Below you'll find density of states near the Fermi level and Fermi velocity for 10 crystals of the Cu3Au type. These are calculated values (LDA, run in GPAW). The atomic positions and cells were relaxed with PBE first, and the calculations here were run on those structures. The mean atomic mass column comes straight from the formula, not from the calculations.

| crystal | DOS within 0.2 eV of the Fermi level (states/eV per atom) | mean Fermi velocity (×10⁵ m/s) | mean atomic mass (u) |
|---|---|---|---|
| NbNi3 | 1.8 | 1.49 | 67 |
| Ti3Sn | 1.5 | 1.86 | 66 |
| NbRu3 | 1.2 | 4.75 | 99 |
| NbCo3 | 1.1 | 2.52 | 67 |
| Fe3Ge | 0.9 | 2.23 | 60 |
| ScPt3 | 0.7 | 3.81 | 158 |
| ScPd3 | 0.7 | 3.65 | 91 |
| NbRh3 | 0.6 | 5.08 | 100 |
| ScIn3 | 0.5 | 6.61 | 97 |
| Cu3Pd | 0.3 | 6.61 | 74 |

- NbNi3 has the highest density of states near the Fermi level in the table (1.8 states/eV per atom), and Cu3Pd has the lowest density of states near the Fermi level (0.3 states/eV per atom).
- As a rule, a higher Fermi velocity goes along with a lower density of states near the Fermi level in this table, though it doesn't hold for every pair.
- NbRu3 and Fe3Ge go against it. The Fermi velocity of NbRu3 is higher than that of Fe3Ge (4.75 ×10⁵ m/s and 2.23 ×10⁵ m/s), but the density of states near the Fermi level of NbRu3 is higher: 1.2 states/eV per atom compared with 0.9 states/eV per atom.
- For the 3 crystals that contain scandium, the mean density of states near the Fermi level is 0.6 states/eV per atom. For all the others it is 1.1 states/eV per atom.